Lattice parameter a, density and band gap of crystals of space group R3

This file holds lattice parameter a, density and band gap for 7 crystals of space group R3. The values come from PW91 calculations run in GPAW. Unlike the other values, the mean atomic mass does not come from the calculations. It is fixed by the formula.

| crystal | mean atomic mass (u) | a (Å) | density (g/cm³) | band gap (eV) |
|---|---|---|---|---|
| Co3IrSi3Ge | 66 | 6.46 | 9.05 | 0.0 |
| ScIn3O6 | 49 | 5.50 | 6.29 | 2.1 |
| KNaTa2O6 | 52 | 5.44 | 5.94 | 4.5 |
| Li2ZrWO6 | 38 | 5.23 | 5.79 | 3.2 |
| ScGa3O6 | 35 | 5.15 | 5.48 | 3.0 |
| VCr3Si4 | 40 | 6.54 | 5.32 | 0.0 |
| ScAl2InO6 | 31 | 5.15 | 5.00 | 3.5 |

Co3IrSi3Ge has the highest density in the table, 9.05 g/cm³. ScAl2InO6 has the lowest density, 5.00 g/cm³. Sorting by mean atomic mass roughly sorts by density too. Crystals with a higher mean atomic mass mostly have a higher density. KNaTa2O6 is an exception. Its mean atomic mass is higher than that of ScIn3O6 (52 u against 49 u). Yet its density is lower: 5.94 g/cm³ against 6.29 g/cm³. Although its atoms weigh more, KNaTa2O6 is less dense than ScIn3O6. Its volume per atom is larger, 14.527 Å³ against 12.805 Å³. Density depends only on mass and volume per atom, so this is the reason.

PW91 tends to overestimate volumes slightly. The densities it gives are then slightly too low.